Table of ionisation energy, minimum direct gap and electron affinity for films that contain selenium

The table lists 8 films that contain selenium with their ionisation energy, minimum direct gap and electron affinity. We calculate all values with r2SCAN+D4 in VASP 6.6.1. The geometries are those relaxed with PBE, not with the method used for the values.

```
crystal             crystal structure                    film  ionisation energy (eV)  minimum direct gap (eV)  electron affinity (eV)
Cd3Te2Se(010)                    Imm2                  20.6 Å                    5.62                    1.285                   4.335
Cd5Se2S3(11-20)                  R-3m                   4.0 Å                    5.60                    1.391                   4.207
CdSe(110)                 zinc blende                  11.0 Å                    5.98                    1.589                   4.390
Li2Ga2TeSe3(11-20)                  –  8 Å, Te at the surface                    5.94                    1.594                   4.349
HgCdSe2(11-20)                   P3m1                   6.6 Å                    5.95                    1.640                   4.319
LiGaSe2(11-20)                      –  8 Å, Se at the surface                    6.04                    1.719                   4.324
Zn4HgTeSe4(100)                  Imm2                   4.2 Å                    5.72                    1.993                   3.724
Cd2SeS(11-20)                    P3m1                   8.6 Å                    6.27                    2.080                   4.189
```

The table shows a trend. The minimum direct gap is usually larger in crystals whose ionisation energy is higher. An exception is CdSe(110) against Zn4HgTeSe4(100). Its ionisation energy is higher (5.98 eV against 5.72 eV), yet its minimum direct gap is smaller (1.589 eV against 1.993 eV). Cd2SeS(11-20) has the largest minimum direct gap in the table, at 2.080 eV. Cd3Te2Se(010) has the smallest, at 1.285 eV.